## Computed maximum zone-centre phonon frequency without LO shift and elastic constant C13 for crystals that contain aluminium

Using UPET 0.3.1 at the PET-MAD-S 1.6 level, we obtained the maximum zone-centre phonon frequency without LO shift and elastic constant C13 of 13 crystals that contain aluminium, as listed below.

```
crystal      structure  max. phonon at Γ, no LO shift (cm⁻¹)  C13 (GPa)
AlMoN           P4/nmm                                620.73        118
ScAl2BSb4         P3m1                                506.97         38
Al4InAs3P2         R3m                                441.57         35
Al3In2As3P2        R3m                                434.99         35
BaAlSi           P-6m2                                417.84         25
Al2SbP            P3m1                                403.65         32
Ti3Nb2Al11        P4mm                                361.68         70
Al2GaSbAs2       I-4m2                                360.66         45
Al7Tl             R-3m                                351.88         45
AlSb          wurtzite                                327.61         25
TiTaNbAl5       P4/mmm                                318.46         82
TiAlAgRu         I-4m2                                310.96        112
Na8Al3InPb4      P-6m2                                188.50          8
```

No clear relation between elastic constant C13 and maximum zone-centre phonon frequency without LO shift is apparent in this table. The 3 crystals that contain titanium have a mean elastic constant C13 of 88 GPa, compared with 41 GPa for the rest.